# Net spin moment per atom, density of states near the Fermi level and degree of spin polarisation near the Fermi level across crystals of four elements

We calculated the net spin moment per atom, density of states near the Fermi level and degree of spin polarisation near the Fermi level for 11 crystals of four elements, using LDA in SIESTA, and collected the results in the table that follows. All crystal structures had been relaxed with PBEsol before these calculations were run. Unlike the other columns, the mean atomic mass follows from the formula alone. Calculations like these can't show whether every one of these crystals can be made, and some are known only on paper.

```
crystal      structure  net moment per atom (μB)  mean atomic mass (u)  DOS within 0.2 eV of the Fermi level (states/eV per atom)  degree of spin polarisation (%)
Mn3CoNiPt         P4mm                      2.19                  79.6                                                      0.784                            13.56
MnFeNi5Pd       P4/mmm                      1.14                  63.8                                                      0.847                            25.66
MnCoNi5Pt         Pmmm                      0.92                  75.3                                                      1.454                            25.13
Mn2Ni4PdPt        Pmm2                      1.10                  80.8                                                      1.136                            14.43
Ca2V2S3O3         Fmm2                      0.15                  32.6                                                      0.488                            50.63
Li2VGaO4          C2/m                      0.25                  24.8                                                      0.351                            99.77
HfVRuN3           I4mm                      0.08                  62.1                                                      0.757                            31.39
BaMn2SnO6       P4/mmm                      0.59                  46.2                                                      0.256                            56.31
NiPd2Pt2Ge        Pmmm                      0.13                 122.4                                                      0.950                            30.91
RuSnPb2O6       P4/mmm                      0.10                  73.0                                                      0.395                            12.55
MnFe2Ni2Pt3       Cmmm                      1.40                 108.7                                                      0.997                            24.45
```

- If you run down the column, MnCoNi5Pt has the highest density of states near the Fermi level at 1.454 states/eV per atom, and BaMn2SnO6 has the lowest at 0.256 states/eV per atom.
- There is a tendency here: where the density of states near the Fermi level is higher, the mean atomic mass is usually higher too.
- The tendency does not hold for every pair. MnCoNi5Pt has the higher density of states near the Fermi level (1.454 states/eV per atom against 0.950 states/eV per atom for NiPd2Pt2Ge), yet its mean atomic mass of 75.3 u is lower than that of NiPd2Pt2Ge, at 122.4 u.
- We see the same kind of exception again with HfVRuN3 and RuSnPb2O6. Here HfVRuN3 has the higher density of states near the Fermi level, 0.757 states/eV per atom against 0.395 states/eV per atom for RuSnPb2O6, so you might expect its mean atomic mass to follow, but the mean atomic mass of HfVRuN3 is lower, at 62.1 u compared with 73.0 u.
- The mean density of states near the Fermi level is 0.372 states/eV per atom for the 4 crystals that contain oxygen and 0.989 states/eV per atom for all the rest.